**Calculated density and volume per atom of crystals of space group P4_2/mmc**

Below are calculated values of density and volume per atom for 15 crystals of space group P4_2/mmc. The calculations used PBEsol in the unnamed code. The mean atomic mass is not a calculated result. It follows from the formula.

```
crystal     density (g/cm³)  volume per atom (Å³)  mean atomic mass (u)
RbCuAgBr4              3.99                 34.28                    82
AgPbAs                 7.89                 27.37                   130
Ta2AlW                14.53                 16.36                   143
W3Mo                  16.95                 15.86                   162
SnH                    6.30                 15.79                    60
BaSrZrHfO6             6.89                 14.24                    59
CoRu2Sn               11.08                 14.23                    95
BaSrZrSnO6             6.30                 13.99                    53
LiCuS                  4.08                 13.90                    34
KEuHfNbO6              7.01                 13.23                    56
PtO                   13.83                 12.68                   106
PdO                    8.27                 12.29                    61
MnO                    5.46                 10.79                    35
LiO                    1.84                 10.36                    11
TiH                    4.19                  9.68                    24
```

- RbCuAgBr4 has the largest volume per atom in the table, at 34.28 Å³. TiH has the smallest, at 9.68 Å³.
- The mean atomic mass and the volume per atom tend to rise together. Some crystals do not follow this.
- PtO has a higher mean atomic mass than BaSrZrHfO6, at 106 u against 59 u. Yet its volume per atom is smaller, at 12.68 Å³ against 14.24 Å³.

Some of these crystals exist only on paper. The calculations do not tell which of them can be made.